The table lists the formation energy and band gap of 14 crystals of space group Amm2 that contain oxygen, calculated with PBEsol in GPAW. The mean atomic mass follows directly from each formula.

```
crystal	mean atomic mass (u)	formation energy (eV/atom)	band gap (eV)
CaTaNb2O6	50	-2.38	0.0
Ca2HfSnO6	47	-2.75	3.3
BaTi2SnO6	45	-2.75	1.6
KTiSn2O6	42	-1.85	0.0
Ba3SnO4	74	-2.28	1.5
Al4SiSnO10	26	-2.68	3.7
TaPb2PO6	72	-1.78	0.5
NbMoO5	38	-2.32	0.0
BaCaZr2O6	46	-3.32	3.4
K2TaNbO6	45	-2.67	1.8
Sr2NbSbO6	49	-2.55	2.6
ScBi3Se2O4	89	-1.48	1.3
VWO5	45	-2.18	0.0
Sr2ZrPbO6	57	-2.52	0.9
```

Formation energy and band gap tend to move in opposite directions, a higher formation energy mostly paired with a smaller band gap. Against this tendency, ScBi3Se2O4 has a higher formation energy than CaTaNb2O6 (-1.48 eV/atom against -2.38 eV/atom) and yet a larger band gap (1.3 eV against 0.0 eV). Similar formation energy does not mean similar band gap: Sr2NbSbO6 and Sr2ZrPbO6 have -2.55 eV/atom and -2.52 eV/atom, but 2.6 eV and 0.9 eV.